### Crystals that contain calcium and their calculated transverse speed of sound and Poisson's ratio

For each of 14 crystals that contain calcium, the workflow calculated the transverse speed of sound and Poisson's ratio with CHGNet 0.3.0, using the chgnet package. The results are collected in the following table.

```
crystal              transverse speed of sound (km/s)  Poisson's ratio
BaCaHf2O6 (Pmm2)                                  3.0            0.304
Ca2ScVO6 (P2_1/c)                                 3.9            0.315
CaCu5 (P6/mmm)                                    2.2            0.336
Ca6Ti2CoNiO12 (R32)                               3.4            0.303
CaNi5 (P6/mmm)                                    2.9            0.316
Ca2TiGeO6 (P4/mmm)                                4.7            0.279
SrCaAl2O6 (P4/mmm)                                3.4            0.333
CaZn5 (P6/mmm)                                    1.7            0.372
Ca3PbO (Pm-3m)                                    2.0            0.363
Ca2VSbO6 (P2_1/c)                                 3.4            0.313
Ca3TiCoO6 (R-3c)                                  3.4            0.307
Ca2VGaO6 (P2_1/c)                                 3.8            0.310
Ca2VGeO6 (P4/mmm)                                 3.9            0.326
CaPd5 (P6/mmm)                                    1.9            0.371
```

The highest transverse speed of sound in this set belongs to Ca2TiGeO6 (4.7 km/s), and the lowest transverse speed of sound belongs to CaZn5 (1.7 km/s). Across the table, crystals with a higher transverse speed of sound mostly have a lower Poisson's ratio, although the link is not strict. The tendency does not hold for Ca2VGeO6 and BaCaHf2O6. Here the crystal with the higher transverse speed of sound is Ca2VGeO6 (3.9 km/s against 3.0 km/s), but the Poisson's ratio of Ca2VGeO6 (0.326) is higher than that of BaCaHf2O6 (0.304). The comparison of Ca2ScVO6 with Ca6Ti2CoNiO12 gives another exception. Although the transverse speed of sound of Ca2ScVO6 is higher at 3.9 km/s, against 3.4 km/s for Ca6Ti2CoNiO12, its Poisson's ratio of 0.315 is higher than the 0.303 found for Ca6Ti2CoNiO12. Averaged over the 10 crystals that contain oxygen, the transverse speed of sound is 3.5 km/s. For the rest of the table the mean is 2.2 km/s.